# Computed density and volume per atom for crystals that contain silicon

We calculated the density and volume per atom of 6 crystals that contain silicon with optB88-vdW in Quantum ESPRESSO, and the results are listed below. The mean atomic mass is included for reference and follows from the formula alone.

| crystal | structure | density (g/cm³) | mean atomic mass (u) | volume per atom (Å³) |
|---|---|---|---|---|
| WSi2 | I4/mmm | 9.57 | 80.0 | 13.9 |
| MoSi2 | I4/mmm | 6.12 | 50.7 | 13.8 |
| WSi2 | fluorite | 7.70 | 80.0 | 17.3 |
| WSi2 | P6/mmm | 9.23 | 80.0 | 14.4 |
| Y6Tl2SiC | Fm-3m | 6.07 | 98.2 | 26.9 |
| WSi2 | P6_222 | 9.61 | 80.0 | 13.8 |

The mean atomic mass and the volume per atom mostly go up together in this table: a higher mean atomic mass usually comes with a larger volume per atom.